We look at 10 silicon-doped crystals. Their density of states near the Fermi level and substitution energy were calculated with PBE. The code was VASP.

```json
[
  {"crystal": "AlNi", "crystal structure": "CsCl type", "defect": "Si-doped, cell of 32 atoms", "DOS within 0.4 eV of the Fermi level (states/eV per atom)": 0.417, "substitution energy (eV)": 0.405},
  {"crystal": "Al2Co", "crystal structure": "P2/m", "defect": "Si-doped, cell of 24 atoms", "DOS within 0.4 eV of the Fermi level (states/eV per atom)": 0.537, "substitution energy (eV)": -0.012},
  {"crystal": "HfTa2AlC2", "crystal structure": "P-6m2", "defect": "Si-doped, cell of 36 atoms", "DOS within 0.4 eV of the Fermi level (states/eV per atom)": 0.367, "substitution energy (eV)": 0.255},
  {"crystal": "Nb3Ga", "crystal structure": "Pm-3n", "defect": "Si-doped, cell of 32 atoms", "DOS within 0.4 eV of the Fermi level (states/eV per atom)": 1.239, "substitution energy (eV)": -0.706},
  {"crystal": "Al2Cu", "crystal structure": "CdI2 type", "defect": "Si-doped, cell of 27 atoms", "DOS within 0.4 eV of the Fermi level (states/eV per atom)": 0.272, "substitution energy (eV)": 0.457},
  {"crystal": "GeSn", "crystal structure": "P3m1", "defect": "Si-doped, cell of 24 atoms", "DOS within 0.4 eV of the Fermi level (states/eV per atom)": 0.150, "substitution energy (eV)": 0.262},
  {"crystal": "Hf2Al3Cu", "crystal structure": "R-3m", "defect": "Si-doped, cell of 24 atoms", "DOS within 0.4 eV of the Fermi level (states/eV per atom)": 0.630, "substitution energy (eV)": -0.251},
  {"crystal": "ScTaC2", "crystal structure": "R-3m", "defect": "Si-doped, cell of 28 atoms", "DOS within 0.4 eV of the Fermi level (states/eV per atom)": 0.194, "substitution energy (eV)": 2.722},
  {"crystal": "Ta3Al5", "crystal structure": "P4/mmm", "defect": "Si-doped, cell of 32 atoms", "DOS within 0.4 eV of the Fermi level (states/eV per atom)": 0.459, "substitution energy (eV)": 0.369},
  {"crystal": "Ca3Hg3As2P", "crystal structure": "P3", "defect": "Si-doped, cell of 27 atoms", "DOS within 0.4 eV of the Fermi level (states/eV per atom)": 0.346, "substitution energy (eV)": 0.850}
]
```

The highest density of states near the Fermi level in the table belongs to Si-doped Nb3Ga. The lowest belongs to Si-doped GeSn. Sort the crystals by substitution energy. The density of states near the Fermi level then mostly falls along the list. So a higher substitution energy tends to go with a lower density of states near the Fermi level. Compare Si-doped Ca3Hg3As2P with Si-doped GeSn. Si-doped Ca3Hg3As2P has the higher substitution energy: 0.850 eV against 0.262 eV. Its density of states near the Fermi level is higher, though: 0.346 states/eV per atom against 0.150 states/eV per atom.

Two conventions apply. The defects are neutral, and atoms are exchanged with the pure elements.